Collected here are the electron affinity and mean nearest-neighbour distance of 13 films with (11-20) faces that contain phosphorus, as obtained from PBEsol calculations in VASP 6.6.1.

| crystal | crystal structure | film | electron affinity (eV) | mean nearest-neighbour distance (Å) |
|---|---|---|---|---|
| AlGa2SbP2(11-20) | – | 8 Å, Sb at the surface | 4.2 | 2.39 |
| InBP2(11-20) | – | 7 Å, P at the surface | 4.5 | 2.08 |
| Ga2SbP(11-20) | P3m1 | 8.1 Å | 4.0 | 2.40 |
| B2PN(11-20) | R3m | 7.2 Å | 4.9 | 1.63 |
| BeSiP2(11-20) | R3m | 9.0 Å | 5.3 | 2.14 |
| Mg3P2(11-20) | P-3m1 | 10.3 Å | 3.6 | 2.55 |
| Al2InP3(11-20) | P3m1 | 7.9 Å | 4.3 | 2.37 |
| Ga3Sb2P(11-20) | P3m1 | 8.3 Å | 4.0 | 2.49 |
| AlGa2P3(11-20) | P3m1 | 5.8 Å | 5.2 | 2.34 |
| Ba2TlPCl2(11-20) | P-6m2 | 4.4 Å | 2.4 | 2.98 |
| GaInSbP(11-20) | R3m | 4.2 Å | 3.7 | 2.43 |
| Al4InAs3P2(11-20) | R3m | 6.0 Å | 5.1 | 2.41 |
| AlTlAsP(11-20) | P3m1 | 12.3 Å | 4.4 | 2.45 |

- BeSiP2(11-20) has the largest electron affinity in the table, 5.3 eV, and Ba2TlPCl2(11-20) the smallest electron affinity, 2.4 eV.
- Where the electron affinity is larger, the mean nearest-neighbour distance is mostly smaller.
- Al4InAs3P2(11-20) and Al2InP3(11-20) run against this tendency: the electron affinity of Al4InAs3P2(11-20) is larger (5.1 eV against 4.3 eV), yet its mean nearest-neighbour distance is larger (2.41 Å against 2.37 Å).
- In the comparison of AlTlAsP(11-20) with Ga2SbP(11-20), the tendency is broken once more. Here AlTlAsP(11-20) has the larger electron affinity of the two, at 4.4 eV against 4.0 eV, whereas its mean nearest-neighbour distance of 2.45 Å is larger than the 2.40 Å of Ga2SbP(11-20).